The table lists 12 films that contain nickel with their work function and density of states near the Fermi level. All values were calculated with PBE in GPAW.

| crystal | crystal structure | film | work function (eV) | DOS within 0.2 eV of the Fermi level (states/eV per atom) |
|---|---|---|---|---|
| NiRu(101) | – | 8 Å, Ni at the surface | 5.12 | 1.5 |
| Al3CoNiAg(11-20) | P3m1 | 8.4 Å | 4.68 | 0.6 |
| In2Ni3Bi2(001) | C2/m | 15.7 Å | 3.90 | 0.5 |
| Ni2CuSn(100) | Ama2 | 6.5 Å | 4.63 | 0.7 |
| MnNi(110) | P4/mmm | 10.2 Å | 4.60 | 0.7 |
| NiBi(10-10) | NiAs type | 3.6 Å | 4.50 | 1.4 |
| FeNiB2(010) | Amm2 | 7.3 Å | 4.69 | 0.6 |
| KNiS2(001) | C2/c | 7.6 Å | 4.85 | 0.9 |
| ZrNi(001) | – | 8 Å, Ni at the surface | 3.90 | 1.0 |
| TiAlNi2(110) | Heusler | 6.3 Å | 4.18 | 0.6 |
| NiCuTe2(10-10) | P-3m1 | 7.2 Å | 4.70 | 0.9 |
| CeNi2SiGe(100) | I4mm | 4.1 Å | 3.89 | 1.8 |

Knowing the density of states near the Fermi level of a crystal here gives no clear hint about its work function. NiRu(101) has the largest work function, with 5.12 eV. CeNi2SiGe(100) has the smallest, with 3.89 eV.